Crystals that contain selenium: formation energies

We calculate the formation energies of 9 crystals that contain selenium with rVV10, running VASP, and collect the results in this table. We derive the mean atomic mass from the chemical formula, not from the calculations.

```
crystal      structure  formation energy (eV/atom)  mean atomic mass (u)
W2Te3Se          P-3m1                     -0.0636                138.24
Re3WTe3Se5        P3m1                      0.0222                126.68
PtMo3Te5Se3         Pm                     -0.1903                113.15
ZnSnTeSe           R3m                     -0.3288                 97.67
ZrWSe3S           P3m1                     -0.8193                 90.67
TaWSeS3           P3m1                     -0.8873                 89.99
TiSnSe4           P3m1                     -0.6301                 80.41
TiSnSe4         Pmn2_1                     -0.6333                 80.41
YGaGe2Se5         P3m1                     -0.7088                 77.64
```

A higher formation energy generally goes with a higher mean atomic mass in this table. TiSnSe4 (P3m1) breaks the pattern relative to ZrWSe3S. Its formation energy is higher (-0.6301 eV/atom against -0.8193 eV/atom), while its mean atomic mass is lower (80.41 u against 90.67 u). The formation energy ranges from -0.8873 eV/atom for TaWSeS3 to 0.0222 eV/atom for Re3WTe3Se5.